# Calculated values of electron affinity and surface energy across films with (010) faces that contain sulfur

For 9 films with (010) faces that contain sulfur, the electron affinity and surface energy were calculated with r2SCAN using GPAW, and the results are collected in the table below.

```
crystal       crystal structure    film  electron affinity (eV)  surface energy (J/m²)
BiSI(010)                  Pnma   8.3 Å                    3.89                    0.3
PbSnS2(010)                Amm2   6.2 Å                    3.95                    0.4
Cd3Se2S(010)             Cmc2_1  11.0 Å                    4.39                    0.4
Cd5HgS6(010)                 Cm  12.6 Å                    4.49                    0.5
Cd3SeS2(010)               Imm2   6.3 Å                    3.99                    0.5
TlBS3(010)               P2_1/c  17.6 Å                    2.87                    0.1
BaSnS2(010)              P2_1/c   6.2 Å                    1.62                    0.2
HfTiS4(010)                Cmmm   8.4 Å                    5.89                    0.2
SrSO3(010)               P2_1/m  10.5 Å                    1.46                    0.7
```

Sorting by electron affinity does not bring the surface energy into any recognisable order. At 0.7 J/m², the surface energy of SrSO3(010) is the highest in the set. At the other end, TlBS3(010) has a surface energy of 0.1 J/m².